Longitudinal speed of sound, maximum zone-centre phonon frequency without LO shift and shear modulus of crystals of space group Pmmm

The longitudinal speed of sound, maximum zone-centre phonon frequency without LO shift and shear modulus given here for 11 crystals of space group Pmmm are calculated values, obtained with PET-OMat-S in UPET 0.3.1.

```
crystal      longitudinal speed of sound (km/s)  max. phonon at Γ, no LO shift (cm⁻¹)  shear modulus (GPa)
NbV3Si4                                     6.9                                   442                   66
CoCu3                                       5.1                                   259                   58
CuAgPdSn                                    3.9                                   172                   30
Mn2FePt                                     5.2                                   252                  131
Rb3NaH4                                     3.0                                   792                    7
TiTaPtRu                                    4.8                                   263                   74
Mg2Cd2Te3Se                                 3.8                                   202                   27
Mn2Al4GaNi                                  5.9                                   384                   51
MnCuPd2                                     4.6                                   214                   49
CoRuWMo                                     5.5                                   232                  102
AlCoNiPt                                    5.0                                   306                   74
```

In most cases, the longitudinal speed of sound is higher where the shear modulus is higher. An exception is formed by TiTaPtRu and Mn2Al4GaNi: TiTaPtRu has the higher shear modulus (74 GPa against 51 GPa), yet its longitudinal speed of sound is lower (4.8 km/s against 5.9 km/s). A further exception is formed by Mn2FePt and NbV3Si4: Mn2FePt has the higher shear modulus of the two (131 GPa against 66 GPa), yet its longitudinal speed of sound is lower than that of NbV3Si4 (5.2 km/s against 6.9 km/s). Averaged over the 3 crystals that contain platinum, the shear modulus is 93 GPa, compared with 49 GPa for the rest of the table. The highest shear modulus in the table is found for Mn2FePt (131 GPa), the lowest for Rb3NaH4 (7 GPa).